## Results for crystals that contain tantalum: formation energy and Young's modulus

With PBE in CP2K 2026.2, the formation energy and Young's modulus were calculated for 19 crystals that contain tantalum, and the table collects the results. The column of mean atomic mass is derived from the formula rather than calculated.

| crystal | structure | mean atomic mass (u) | formation energy (eV/atom) | Young's modulus (GPa) |
|---|---|---|---|---|
| TaSi3Ge4 | P-43m | 69.5 | 0.42 | 67.2 |
| TiTaRu2 | Heusler | 107.7 | -0.55 | 207.5 |
| TaGe | rock salt | 126.8 | 0.13 | 162.6 |
| LuTaO4 | Cmmm | 70.0 | -3.19 | 227.5 |
| K2TaSbO6 | Fm-3m | 47.7 | -2.01 | 273.7 |
| TaHg3 | Cu3Au type | 195.7 | 0.44 | 106.0 |
| TaNbCN | P4/mmm | 75.0 | -0.84 | 462.1 |
| TaP | WC type | 106.0 | -1.00 | 315.1 |
| LaTaGe2O8 | I-4m2 | 49.4 | -2.20 | 164.3 |
| HfTi2TaSi4Ge4 | C222 | 71.5 | -0.41 | 241.7 |
| Na2TaNbO6 | P4/m | 41.6 | -2.60 | 264.4 |
| Mg7Ta | Fm-3m | 43.9 | 0.19 | 72.5 |
| LuTaO4 | I4_1/amd | 70.0 | -3.17 | 98.5 |
| TaMoC2 | P4/mmm | 75.2 | -0.29 | 512.2 |
| K2TaNbO6 | Fm-3m | 44.8 | -2.62 | 294.1 |
| TaV3C4 | Pm-3m | 47.7 | -0.53 | 522.0 |
| TaP | I4_1md | 106.0 | -0.98 | 300.9 |
| YTaO4 | Cmmm | 55.6 | -3.18 | 185.8 |
| TaSi | Cmmm | 104.5 | -0.22 | 236.2 |

In the table, the highest Young's modulus belongs to TaV3C4 (522.0 GPa) and the lowest Young's modulus to TaSi3Ge4 (67.2 GPa). No clear relation between Young's modulus and formation energy emerges from the table.

Averaged over the 3 crystals that contain carbon, the Young's modulus is 498.8 GPa, against 201.1 GPa for the rest. The Young's modulus hardly separates TaGe from LaTaGe2O8, at 162.6 GPa and 164.3 GPa, while the formation energy does, at 0.13 eV/atom and -2.20 eV/atom.